Computed values: mean nearest-neighbour distance and formation energy of crystals that contain ruthenium

This table holds calculated mean nearest-neighbour distance and formation energy for 6 crystals that contain ruthenium. The method was PBEsol, run in VASP.

| crystal | structure | mean nearest-neighbour distance (Å) | formation energy (eV/atom) |
|---|---|---|---|
| CoIrRu2Si8 | R3m | 2.374 | −0.4406 |
| Ca3LiRuO6 | R-3c | 2.068 | −2.3733 |
| RuBiO3 | P4mm | 2.057 | −0.9113 |
| CoRu7 | P4/mmm | 2.611 | 0.1328 |
| TaRu | CsCl type | 2.719 | −0.2417 |
| Al8Ni5Cu2Ru | Cmmm | 2.495 | −0.5744 |

- The mean nearest-neighbour distance tends to follow the formation energy. It is mostly larger where the formation energy is higher.
- Check CoIrRu2Si8 and Al8Ni5Cu2Ru for yourself. CoIrRu2Si8 has the higher formation energy (−0.4406 eV/atom, against −0.5744 eV/atom for Al8Ni5Cu2Ru), yet its mean nearest-neighbour distance (2.374 Å) is smaller than that of Al8Ni5Cu2Ru (2.495 Å).
- In formation energy, CoRu7 leads the table with 0.1328 eV/atom. Ca3LiRuO6 comes last with −2.3733 eV/atom.